Point defects in crystals that contain magnesium: outward shift of the neighbours, maximum shift of a host atom and defect formation energy

The values in this table are calculated outward shift of the neighbours, maximum shift of a host atom and defect formation energy for 11 point defects in crystals that contain magnesium, obtained with MACE-MPA-0 as implemented in MACE 0.3.16.

| crystal | crystal structure | defect | mean outward shift of neighbours (Å) | max. shift of a host atom (Å) | defect formation energy (eV) |
|---|---|---|---|---|---|
| Mg2GeO4 | spinel | Mg vacancy, cell of 27 atoms | 0.1 | 0.124 | 7.89 |
| Mg5CdO6 | C2/m | Mg vacancy (site 1 of 3), cell of 23 atoms | 0.1 | 0.153 | 6.87 |
| MgSnN2 | P3m1 | Mg vacancy, −2% biaxial strain in the (0001) plane, cell of 35 atoms | 0.0 | 0.068 | 6.66 |
| MgZn2O3 | P31m | O vacancy (next to 4 Zn), cell of 35 atoms | -0.3 | 0.268 | 4.38 |
| Mg5Zn2O7 | C2/m | Zn-on-Mg antisite (site 3 of 3), cell of 28 atoms | 0.0 | 0.031 | 2.79 |
| Mg4ZnO5 | C2/m | Zn-on-Mg antisite (site 2 of 2), cell of 30 atoms | 0.0 | 0.034 | 2.78 |
| Mg2Cd2SeS3 | Cmmm | Se vacancy, −1% biaxial strain in the (010) plane, cell of 31 atoms | -0.3 | 1.319 | 2.51 |
| Mg6SbAs3 | Cm | Mg vacancy (site 1 of 6), cell of 29 atoms | 0.1 | 0.802 | 1.51 |
| MgAlAg2 | Heusler | Ag-on-Mg antisite, cell of 32 atoms | 0.0 | 0.026 | 0.57 |
| MgCd | P3m1 | Cd vacancy (site 1 of 3), cell of 23 atoms | 0.0 | 0.103 | 0.37 |
| MgPd | CsCl type | Pd vacancy, cell of 31 atoms | 0.0 | 0.038 | 0.10 |

The maximum shift of a host atom is largest for the Se vacancy in Mg2Cd2SeS3 (1.319 Å) and smallest for the Ag-on-Mg antisite in MgAlAg2 (0.026 Å). Within this table, the defect formation energy does not follow the maximum shift of a host atom in any clear way.